### Crystals that contain tantalum: mean nearest-neighbour distance, maximum zone-centre phonon frequency without LO shift and minimum optical phonon frequency

The table lists the mean nearest-neighbour distance, maximum zone-centre phonon frequency without LO shift and minimum optical phonon frequency of 7 crystals that contain tantalum. All values were calculated with PET-OMat-S in UPET 0.3.1.

\begin{tabular}{lrrr}
\hline
crystal & mean nearest-neighbour distance (Å) & max. phonon at Γ, no LO shift (cm⁻¹) & min. optical phonon at Γ (cm⁻¹) \\
\hline
TaV3O8 (Cmmm) & 1.960 & 814 & 66.87 \\
Ta2NbMnO8 (Imm2) & 2.004 & 791 & 89.92 \\
TaMnC2 (Amm2) & 1.894 & 765 & -78.16 \\
TaWN (P3m1) & 2.185 & 473 & 51.42 \\
TaV2W3 (Cmmm) & 2.655 & 253 & 57.26 \\
ZrTaW2Mo4 (R-3m) & 2.751 & 243 & 121.33 \\
TaAg (Cmmm) & 2.760 & 159 & -32.69 \\
\hline
\end{tabular}

The minimum optical phonon frequency spans from -78.16 cm⁻¹ for TaMnC2 to 121.33 cm⁻¹ for ZrTaW2Mo4. Sorting by mean nearest-neighbour distance does not sort the minimum optical phonon frequency in any clear way. Mean nearest-neighbour distance: 2.751 Å for ZrTaW2Mo4, 2.760 Å for TaAg. Minimum optical phonon frequency: 121.33 cm⁻¹ and -32.69 cm⁻¹. Close in the first, clearly apart in the second. Group 1: the 3 crystals that contain tungsten, mean minimum optical phonon frequency 76.67 cm⁻¹. Group 2: all others, mean minimum optical phonon frequency 11.49 cm⁻¹. Negative entries in the table are imaginary frequencies. Such a mode shows that the structure is not stable as given.